Calculated band gap, ionisation energy and electron affinity, films that contain selenium

I computed band gap, ionisation energy and electron affinity for 11 films that contain selenium with HSEsol, using VASP 6.6.1. The results are in the table. I relaxed all crystal structures with PBEsol before these calculations.

```
crystal            crystal structure                    film  band gap (eV)  ionisation energy (eV)  electron affinity (eV)
InCuSe2(110)                   I-42d                   6.1 Å           1.42                   5.865                   4.447
Hg5Te4Se(010)                     Cm                   9.1 Å           1.22                   5.482                   4.266
CdHgTeSe(11-20)                  R3m                   8.9 Å           1.68                   5.789                   4.107
Zn2Hg2SeS3(11-20)                  –  8 Å, Se at the surface           2.29                   6.355                   4.061
Ag2Se(100)                P2_12_12_1                   4.5 Å           2.08                   6.118                   4.039
Ge3TeSeS(010)                     Cm                   7.9 Å           1.15                   5.181                   4.031
Ge2SnSe3(010)                     Cm                   8.0 Å           1.27                   5.182                   3.907
Pb2SeS(100)                   Pmn2_1                   6.4 Å           0.92                   4.810                   3.891
CdPbTeSe(11-20)                 P3m1                  11.6 Å           1.70                   5.260                   3.557
Zn2TeSe(11-20)                  P3m1                   6.2 Å           2.95                   6.223                   3.273
Zn2SeS(11-20)                    R3m                   3.9 Å           3.69                   6.632                   2.938
```

A higher ionisation energy tends to go with a larger band gap, though not in every case. InCuSe2(110) and CdPbTeSe(11-20) go against this. InCuSe2(110) has the higher ionisation energy (5.865 eV against 5.260 eV), yet its band gap is smaller: 1.42 eV against 1.70 eV. Mean ionisation energy: 6.403 eV for the 3 crystals that contain zinc, 5.461 eV for the rest. Of all entries, Zn2SeS(11-20) has the highest ionisation energy (6.632 eV) and Pb2SeS(100) the lowest (4.810 eV).